### Table of calculated substitution energy, distance to the site's neighbours and change in volume per atom: point defects in crystals that contain tungsten

The following table gives the substitution energy, distance to the site's neighbours and change in volume per atom of 19 point defects in crystals that contain tungsten, as calculated in VASP with PBEsol.

\begin{tabular}{lrrrrr}
\hline
crystal & crystal structure & defect & substitution energy (eV) & mean distance to neighbours (Å) & change in volume (\%) \\
\hline
Li2WSnO6 & R3 & Hg-doped, cell of 40 atoms & 5.288 & 2.181 & 3.7 \\
CoWSi4 & P4/mmm & Al-doped, cell of 24 atoms & 3.991 & 2.459 & 3.6 \\
WB2 & P6\_3/mmc & O-doped, cell of 48 atoms & 3.945 & 1.777 & 1.0 \\
WMoN2 & P3m1 & In-doped, cell of 32 atoms & 3.385 & 2.271 & 1.3 \\
Pt2WMo & Pmm2 & Pb-doped, cell of 32 atoms & 2.393 & 2.850 & 1.5 \\
WMo3N4 & P-6m2 & P-doped, cell of 32 atoms & 2.177 & 2.305 & 3.0 \\
TiPd2WSi4 & P4/mmm & Cd-doped, cell of 32 atoms & 1.879 & 2.887 & 1.7 \\
W2C & P-31m & F-doped, cell of 27 atoms & 1.454 & 2.371 & 1.6 \\
WSiC2 & P3m1 & B-doped, cell of 32 atoms & 1.198 & 1.962 & 1.1 \\
TaW3Si8 & Cmmm & Al-doped, cell of 36 atoms & 0.364 & 2.651 & 0.5 \\
WMoSi4 & P2\_1/m & Al-doped, cell of 24 atoms & 0.343 & 2.634 & 0.7 \\
TaWN2 & Pmm2 & C-doped, cell of 32 atoms & 0.340 & 2.198 & 0.2 \\
ZnCdW2O8 & P2 & Nb-doped, cell of 24 atoms & 0.270 & 2.004 & 0.2 \\
Al5CoW2 & P4/mmm & Ga-doped, cell of 32 atoms & 0.213 & 2.778 & 0.1 \\
WO3 & P4/nmm & Ta-doped, −1\% biaxial strain in the (001) plane, cell of 32 atoms & -0.394 & 1.916 & 0.3 \\
WMoO6 & P4cc & Ta-doped, cell of 32 atoms & -0.452 & 1.932 & 4.4 \\
WC & WC type & O-doped, −1.5\% biaxial strain in the (0001) plane, cell of 36 atoms & -1.764 & 2.206 & 0.0 \\
HfWO4 & Cmmm & V-doped, cell of 24 atoms & -2.279 & 2.012 & -1.3 \\
TaW3C4 & Pmm2 & O-doped, cell of 32 atoms & -3.188 & 2.235 & -0.2 \\
\hline
\end{tabular}

In most cases, a larger change in volume per atom goes together with a higher substitution energy. Compare Ta-doped WMoO6 and O-doped WB2: the change in volume per atom is larger for Ta-doped WMoO6 (4.4 % as opposed to 1.0 %), yet the substitution energy of Ta-doped WMoO6 is lower, at -0.452 eV against 3.945 eV. At the upper end of the change in volume per atom values is Ta-doped WMoO6, with 4.4 %. At the lower end is V-doped HfWO4, with -1.3 %. Defect energies are for neutral defects, with atoms exchanged with the pure elements.